**Calculated maximum atomic spin moment, defect formation energy and maximum gap near the Fermi level for strontium vacancies**

The rows hold 6 strontium vacancies. Their maximum atomic spin moment, defect formation energy and maximum gap near the Fermi level are calculated values, obtained with PBEsol in GPAW.

\begin{tabular}{lrrrrr}
\hline
crystal & crystal structure & defect & max. spin moment of an atom (μB) & defect formation energy (eV) & max. gap near the Fermi level (eV) \\
\hline
SrLiTiH6 & F-43m & Sr vacancy, cell of 35 atoms & 0.277 & 0.820 & 1.405 \\
SrSnO3 & Imma & Sr vacancy, cell of 29 atoms & 0.123 & 9.301 & 1.752 \\
SrTiO3 & cubic perovskite & Sr vacancy, cell of 34 atoms & 0.074 & 8.777 & 1.869 \\
Sr2BBrN2 & R-3m & Sr vacancy, cell of 23 atoms & 0.162 & 6.615 & 2.326 \\
BaSr2O3 & P-3m1 & Sr vacancy, cell of 23 atoms & 0.142 & 7.549 & 2.730 \\
SrCaF4 & P4/mmm & Sr vacancy, cell of 47 atoms & 0.129 & 13.763 & 6.868 \\
\hline
\end{tabular}

The maximum atomic spin moment of the Sr vacancy in SrLiTiH6 is the largest here, at 0.277 μB. That of the Sr vacancy in SrTiO3 is the smallest, at 0.074 μB. Sort the rows by maximum atomic spin moment, and the defect formation energy mostly falls. The Sr vacancy in SrCaF4 breaks the tendency. With 0.129 μB, its maximum atomic spin moment is larger than the 0.074 μB of the Sr vacancy in SrTiO3. Its defect formation energy of 13.763 eV is higher than the 8.777 eV of the Sr vacancy in SrTiO3. The 3 crystals that contain oxygen have a mean maximum atomic spin moment of 0.113 μB. The others average 0.189 μB.